The following table gives density, formation energy and lattice parameter a for 8 crystals of space group P2 that contain silicon. The values were obtained from PBE calculations performed with the unnamed plane-wave code. The mean atomic mass is not a calculated result but follows directly from the chemical formula.

```json
[
  {"crystal": "TaNbWSi6", "density (g/cm³)": 8.07, "formation energy (eV/atom)": -0.4373, "a (Å)": 4.7413, "mean atomic mass (u)": 69.58},
  {"crystal": "SnSiO4", "density (g/cm³)": 3.73, "formation energy (eV/atom)": -2.0273, "a (Å)": 5.9218, "mean atomic mass (u)": 35.13},
  {"crystal": "TiTaNbSi6", "density (g/cm³)": 6.23, "formation energy (eV/atom)": -0.5453, "a (Å)": 4.7720, "mean atomic mass (u)": 54.47},
  {"crystal": "SiGe2Sn3O12", "density (g/cm³)": 4.12, "formation energy (eV/atom)": -1.6395, "a (Å)": 6.0194, "mean atomic mass (u)": 40.08},
  {"crystal": "TaNbMoSi6", "density (g/cm³)": 6.94, "formation energy (eV/atom)": -0.4905, "a (Å)": 4.7349, "mean atomic mass (u)": 59.81},
  {"crystal": "TiVSi2Ge2", "density (g/cm³)": 5.75, "formation energy (eV/atom)": -0.3622, "a (Å)": 4.8213, "mean atomic mass (u)": 50.04},
  {"crystal": "TaNbVSi6", "density (g/cm³)": 6.44, "formation energy (eV/atom)": -0.4896, "a (Å)": 4.7142, "mean atomic mass (u)": 54.81},
  {"crystal": "Si2GeSn3O12", "density (g/cm³)": 4.18, "formation energy (eV/atom)": -1.8397, "a (Å)": 5.8890, "mean atomic mass (u)": 37.61}
]
```

Lattice parameter a and density broadly run against each other in this set, with a larger lattice parameter a usually matched by a lower density. TaNbWSi6 and TaNbVSi6 run against this tendency. The lattice parameter a of TaNbWSi6 is larger (4.7413 Å against 4.7142 Å), yet its density is higher (8.07 g/cm³ against 6.44 g/cm³). TaNbWSi6 (lattice parameter a 4.7413 Å, density 8.07 g/cm³) and TiTaNbSi6 (lattice parameter a 4.7720 Å, density 6.23 g/cm³) are nearly matched in the first property and distinct in the second.